What follows are calculated band gaps for 12 crystals of space group Pm that contain selenium. I did the calculations in GPAW at the PBE level. The structures themselves come from an earlier relaxation with PBEsol. The mean atomic mass I list is simply worked out from the formula of each crystal.

```json
[
  {"crystal": "Zn4SeS3", "band gap (eV)": 1.953, "mean atomic mass (u)": 54.6},
  {"crystal": "Pb2SeSO6", "band gap (eV)": 2.960, "mean atomic mass (u)": 62.1},
  {"crystal": "Mg3HgSe4", "band gap (eV)": 1.316, "mean atomic mass (u)": 73.7},
  {"crystal": "Cd4SeS3", "band gap (eV)": 1.006, "mean atomic mass (u)": 78.1},
  {"crystal": "Cu3TeSe", "band gap (eV)": 0.000, "mean atomic mass (u)": 79.4},
  {"crystal": "Zn7CdTe4Se2S2", "band gap (eV)": 0.469, "mean atomic mass (u)": 81.4},
  {"crystal": "Cd4Se3S", "band gap (eV)": 0.718, "mean atomic mass (u)": 89.8},
  {"crystal": "Cd4TeSeS2", "band gap (eV)": 0.325, "mean atomic mass (u)": 90.0},
  {"crystal": "TaNb3Se6", "band gap (eV)": 0.000, "mean atomic mass (u)": 93.3},
  {"crystal": "MgHgSe2", "band gap (eV)": 0.583, "mean atomic mass (u)": 95.7},
  {"crystal": "PdPt3TeSe3", "band gap (eV)": 0.000, "mean atomic mass (u)": 132.0},
  {"crystal": "HgPb3Se4", "band gap (eV)": 0.000, "mean atomic mass (u)": 142.3}
]
```

There is a loose tendency for crystals with a higher mean atomic mass to have a smaller band gap. An exception I noticed is MgHgSe2: its mean atomic mass of 95.7 u is above the 79.4 u of Cu3TeSe, but its band gap, 0.583 eV, is larger than the 0.000 eV I get for Cu3TeSe. If I take only the 6 crystals that contain sulfur, the band gap averages 1.238 eV. The others average 0.317 eV.